### Maximum atomic spin moment, gap between filled and empty levels and substitution energy of phosphorus-doped crystals

Here we have 6 phosphorus-doped crystals, and for each one the table lists the maximum atomic spin moment, gap between filled and empty levels and substitution energy, all calculated with r2SCAN in VASP.

| crystal | crystal structure | defect | max. spin moment of an atom (μB) | gap between filled and empty levels (eV) | substitution energy (eV) |
|---|---|---|---|---|---|
| Al2Se3 | R3 | P-doped, cell of 40 atoms | 0.075 | 0.0 | 0.994 |
| MgZn2Cd2S5 | R3m | P-doped, cell of 40 atoms | 0.301 | 0.0 | 3.454 |
| SiGeO4 | C222_1 | P-doped, cell of 24 atoms | 0.389 | 2.0 | 5.343 |
| Zn4SiSnO8 | F-43m | P-doped, cell of 56 atoms | 0.296 | 0.0 | 5.852 |
| Mg2CdSe3 | Cc | P-doped, cell of 36 atoms | 0.302 | 0.6 | 2.976 |
| Ga3InO6 | Cm | P-doped, cell of 30 atoms | 0.372 | 1.4 | 5.288 |

Averaging the gap between filled and empty levels over the 3 crystals that contain oxygen gives 1.1 eV. Over the others it gives 0.2 eV. Most of the time, the crystal with the larger maximum atomic spin moment is also the one with the larger gap between filled and empty levels.